On the band gaps of crystals that contain zinc

For 15 crystals that contain zinc, the table gives the band gaps as calculated with LDA+SOC in GPAW 26.7.0. The structures entering these calculations are those obtained earlier by relaxation with PBEsol. Only the mean atomic mass comes from the formula. It is not an outcome of the calculations.

```
crystal,band gap (eV),mean atomic mass (u)
ZnSiP2 (I-42d),1.160,38.9
ZnSiAsP (I2_12_12_1),0.969,49.8
Zn3CdS4 (Pm),1.542,54.6
ZnSiAs2 (I-42d),0.910,60.8
ZnSn3S4 (Pm-3m),0.000,68.7
ZnBeTeSe (P3m1),0.832,70.2
ZnSe (zinc blende),0.988,72.2
MgZnTeSe (P3m1),1.165,74.1
MgZnCd2Se4 (Pm),0.804,78.8
Zn3TeSe2 (I-4m2),0.620,80.3
Zn3Te2S (P3m1),0.000,80.6
ZnCdSe2 (Pmc2_1),0.519,83.9
ZnCdTeSe (P3m1),0.245,96.1
HfZn2 (cubic Laves),0.000,103.1
Zn2PdPt (Pmmm),0.000,108.1
```

A nearly equal mean atomic mass, 80.3 u for Zn3TeSe2 and 80.6 u for Zn3Te2S, does not mean a similar band gap. The values are 0.620 eV and 0.000 eV. In most cases, where the mean atomic mass is higher, the band gap is smaller. The tendency does not hold for Zn3TeSe2 and ZnSn3S4. Although Zn3TeSe2 has a higher mean atomic mass (80.3 u, compared with 68.7 u), its band gap is larger: 0.620 eV against 0.000 eV. A mean band gap of 1.013 eV is found for the 3 crystals that contain silicon, compared with 0.560 eV for the rest.